Calculated Fermi velocity and density of states near the Fermi level of crystals that contain vanadium

For 12 crystals that contain vanadium, Fermi velocity and density of states near the Fermi level were computed at the WC level using FLEUR and are summarized in the table. Input structures were relaxed with r2SCAN in a separate step. Mean atomic masses are derived from the formulae and do not result from the calculations.

```
crystal   structure  mean Fermi velocity (×10⁵ m/s)  mean atomic mass (u)  DOS within 0.2 eV of the Fermi level (states/eV per atom)
VMoC2          R-3m                            5.13                  42.7                                                        0.6
VAg3     Cu3Au type                            3.57                  93.6                                                        0.7
NbVN2         P-6m2                            2.40                  43.0                                                        0.2
VC        rock salt                            4.68                  31.5                                                        0.6
VCu       CsCl type                            2.12                  57.2                                                        1.1
NbVCN           R3m                            4.51                  42.5                                                        0.4
V3Ag     Cu3Au type                            2.36                  65.2                                                        1.7
TaVRu2       P4/mmm                            3.47                 108.5                                                        1.0
TaVW2          Pmmm                            4.99                 149.9                                                        0.9
TiVC2          R-3m                            4.09                  30.7                                                        0.4
VAl3         I4/mmm                            2.00                  33.0                                                        0.2
TaVC           P3m1                            2.60                  81.3                                                        0.4
```

No clear relation between Fermi velocity and mean atomic mass is apparent in this set. The highest Fermi velocity is found for VMoC2, the lowest Fermi velocity for VAl3. The 5 crystals that contain carbon have a mean Fermi velocity of 4.20 ×10⁵ m/s, against 2.99 ×10⁵ m/s for the remainder.